### Computed values of Fermi velocity, mean nearest-neighbour distance and density for crystals of space group R-3m

Calculated values of Fermi velocity, mean nearest-neighbour distance and density are given below for 9 crystals of space group R-3m. All were obtained with vdW-DF-C09 using SIESTA.

```
crystal  mean Fermi velocity (×10⁵ m/s)  mean nearest-neighbour distance (Å)  density (g/cm³)
LiVO2                               2.8                               2.0138              4.5
MoCl                                2.3                               2.4650              6.4
VAgP2                               3.2                               2.5058              6.1
ScCl                                0.9                               2.5657              3.0
TaAgP2                              4.0                               2.5979              8.6
NbAgP2                              3.6                               2.6049              6.5
NiPt                                3.2                               2.6119             16.1
FePt                                4.3                               2.6657             15.2
PtRh                                4.3                               2.7273             17.2
```

Where the mean nearest-neighbour distance is larger, the density is, as a rule, higher too. Against this trend, the density of ScCl (3.0 g/cm³) is lower than that of MoCl (6.4 g/cm³), even though the mean nearest-neighbour distance of ScCl (2.5657 Å) is larger than that of MoCl (2.4650 Å). The mean nearest-neighbour distance of NbAgP2 (2.6049 Å) is nearly the same as that of NiPt (2.6119 Å), but the density differs clearly: 6.5 g/cm³ against 16.1 g/cm³.